Using GPAW and RPBE, I worked out the densities of states near the Fermi level of 8 crystals that contain selenium. The results are gathered in the table. The atomic positions and cells had been relaxed with PBE+D3(BJ) before I ran these calculations. The mean atomic mass is not a result of the calculations. I read it off the formula.

| crystal | DOS within 0.2 eV of the Fermi level (states/eV per atom) | mean atomic mass (u) |
|---|---|---|
| V2Se2S (P-3m1) | 0.658 | 58.4 |
| SnSeS (R3m) | 0.316 | 76.6 |
| TiSeS (P3m1) | 0.237 | 53.0 |
| HfSnSe4 (P2/m) | 0.209 | 102.2 |
| HfTeSe (P-3m1) | 0.259 | 128.4 |
| TiTeSe (P-3m1) | 0.440 | 84.8 |
| VSe2 (CdI2 type) | 0.611 | 69.6 |
| ReSeS (R3m) | 0.689 | 99.1 |

In this table I find no clear connection between the density of states near the Fermi level and the mean atomic mass. The densities of states near the Fermi level range from 0.209 states/eV per atom for HfSnSe4 up to 0.689 states/eV per atom for ReSeS.